We calculated band gaps for 14 crystals that contain aluminium. The method was HSE06 and the program was PySCF 2.15.1. The results are collected in the table below. These results rest on structures relaxed with PBE, which is another method than the one used here. Keep in mind that the mean atomic mass is fixed by the formula. It is not an outcome of the calculations.

```
crystal	structure	mean atomic mass (u)	band gap (eV)
ScAl3N4	P-43m	22.74	4.437
LaAlO3	P3m1	42.78	3.410
AlCuS2	I-42d	38.66	2.667
AlInP2	P-4m2	50.94	2.354
AlGaCu2O4	P-3m1	35.97	2.103
Al2InP3	P3m1	43.62	2.022
AlCuTe2	I-42d	86.43	1.789
AlCuSe2	I-42d	62.12	1.770
AlIn3P4	Pmm2	61.92	1.640
GaAlAs2	P-4m2	61.64	1.522
InAlSb2	P3m1	96.33	0.749
AlGaInAs3	P3m1	72.72	0.523
AlIn2Sb3	P3m1	103.65	0.459
AlGaBiSb	P3m1	106.86	0.000
```

The largest band gap in this set belongs to ScAl3N4, and the smallest band gap belongs to AlGaBiSb. Their values are 4.437 eV and 0.000 eV. On the whole, a higher mean atomic mass goes with a smaller band gap in this table. A few crystals may not follow this.

The tendency does not hold everywhere. Take AlCuTe2 and GaAlAs2. The mean atomic mass of AlCuTe2 is 86.43 u and that of GaAlAs2 is 61.64 u, so AlCuTe2 has the higher mean atomic mass. Even so, the band gap of AlCuTe2 is larger than that of GaAlAs2, 1.789 eV compared with 1.522 eV. The band gap has no steady direction along AlCuS2 2.667 eV, AlCuSe2 1.770 eV, AlCuTe2 1.789 eV, even though each step only replaces one element by the next one down its group. Of the crystals in the table, 3 contain antimony. These have a mean band gap of 0.403 eV. The other crystals have a mean of 2.203 eV. These results come from calculations alone. They do not show that all of the crystals can be made, and some have only ever existed on paper.